**Table of density of states near the Fermi level and maximum shift of a host atom for point defects in crystals that contain selenium**

Using VASP 6.6.1 with PBE+D3(BJ), I obtained density of states near the Fermi level and maximum shift of a host atom for 16 point defects in crystals that contain selenium. These are listed in the table.

```
crystal,crystal structure,defect,DOS within 0.4 eV of the Fermi level (states/eV per atom),max. shift of a host atom (Å)
TaWSe3S,P3m1,"W vacancy, cell of 23 atoms",0.66,0.119
NbSe2,P6_3/mmc,"Se vacancy (site 2 of 2), cell of 35 atoms",0.56,0.522
NbSeS,P6_3mc,"Nb vacancy, cell of 23 atoms",0.54,0.536
Ti2TaSnSe8,P2/m,"Se vacancy (site 3 of 4), cell of 23 atoms",0.53,0.322
NbMoSe4,P-6m2,"Se vacancy (next to 3 Mo), cell of 23 atoms",0.50,0.042
ZrTiSe2S2,P-3m1,"Ti vacancy, cell of 23 atoms",0.45,0.108
TaMoSe3S,P3m1,"Se-on-S antisite, cell of 24 atoms",0.36,0.068
Pt4Te4Se3S,P3m1,"Se-on-Pt antisite (site 1 of 4), cell of 36 atoms",0.36,0.195
ReWMo2Se8,Pmm2,"Re-on-Mo antisite (site 1 of 2), cell of 24 atoms",0.34,0.021
VMoSe2S2,P-6m2,"Mo-on-V antisite, cell of 24 atoms",0.33,0.043
NbMo3SeS7,P3m1,"S-on-Mo antisite (site 1 of 3), cell of 36 atoms",0.30,0.168
NbWSe3S,P3m1,"S interstitial, cell of 25 atoms",0.30,1.202
TiSeS,P-3m1,"Se-on-S antisite, cell of 24 atoms",0.29,0.039
NbSnSe2S2,P3m1,"S interstitial, cell of 25 atoms",0.27,2.399
TaW3Se8,Pmm2,"W interstitial, cell of 25 atoms",0.24,1.022
Hf4Te3Se3S2,P3m1,"Te-on-Se antisite (site 2 of 3), cell of 36 atoms",0.23,0.085
```

The maximum shift of a host atom and the density of states near the Fermi level do not appear to be related in any clear way here. The largest value of density of states near the Fermi level in this set, 0.66 states/eV per atom, is that of the W vacancy in TaWSe3S. The smallest, 0.23 states/eV per atom, is that of the Te-on-Se antisite in Hf4Te3Se3S2.